Results for crystals of space group P4/mmm: maximum zone-centre phonon frequency without LO shift and formation energy

The 10 crystals of space group P4/mmm in the table below were calculated with PET-MAD-S 1.6 in UPET 0.3.1, and for each we give the maximum zone-centre phonon frequency without LO shift and formation energy.

```
crystal	max. phonon at Γ, no LO shift (cm⁻¹)	formation energy (eV/atom)
LiCuH2	1109	-0.134
RbWAs2F	251	-0.589
ScAs2S4I	277	-0.605
ScSb2S4I	280	-0.722
NaTlSn2I6	126	-0.742
ZrHfC2	528	-1.087
Ba3ZnP2S	410	-1.465
Ti3NbN4	553	-1.774
Cs4TiSnCl12	333	-1.987
K2CuBiF6	367	-2.394
```

The formation energy ranges from -2.394 eV/atom for K2CuBiF6 to -0.134 eV/atom for LiCuH2. The maximum zone-centre phonon frequency without LO shift and the formation energy do not appear to be related in any systematic way here. The 3 crystals that contain iodine have a mean formation energy of -0.690 eV/atom, compared with -1.347 eV/atom for the rest.

The calculations do not establish that every crystal in this set can be made. Some exist only on paper.